Point defects in crystals that contain hafnium compared by substitution energy and distance to the site's neighbours

Here are 11 point defects in crystals that contain hafnium with their substitution energy and distance to the site's neighbours. Every value comes from a MACE-MPA-0 calculation in MACE.

| crystal | crystal structure | defect | substitution energy (eV) | mean distance to neighbours (Å) |
|---|---|---|---|---|
| Hf2SN2 | P6_3/mmc | Si-doped, cell of 30 atoms | 6.95 | 2.4986 |
| ZrHf3O8 | Pmm2 | Ti-doped, cell of 24 atoms | 1.70 | 1.8913 |
| HfTiSi2Ge2 | F222 | Mn-doped, cell of 36 atoms | 1.63 | 2.7796 |
| HfTaNb4N6 | Amm2 | C-doped, cell of 24 atoms | 1.54 | 2.2165 |
| HfPtSi | Pnma | Al-doped, cell of 24 atoms | 0.44 | 2.6985 |
| HfS2 | – | I-doped, sheet, cell of 36 atoms | 0.40 | 3.0393 |
| Hf2Mo2C3 | R3m | Nb-doped, cell of 28 atoms | -0.31 | 2.1786 |
| HfV2 | cubic Laves | W-doped, cell of 24 atoms | -0.41 | 2.6045 |
| ZrHf3Nb4N8 | P-6m2 | O-doped, cell of 32 atoms | -1.18 | 2.2961 |
| Zr2Hf2N3 | R3m | O-doped, −0.8% biaxial strain in the (0001) plane, cell of 28 atoms | -1.54 | 2.3453 |
| HfSiSn2O8 | C2/m | Al-doped, cell of 36 atoms | -2.55 | 1.9662 |

Si-doped Hf2SN2 has the highest substitution energy in the table, 6.95 eV, while Al-doped HfSiSn2O8 has the lowest, -2.55 eV. Sorting by distance to the site's neighbours does not put the substitution energy in any recognisable order.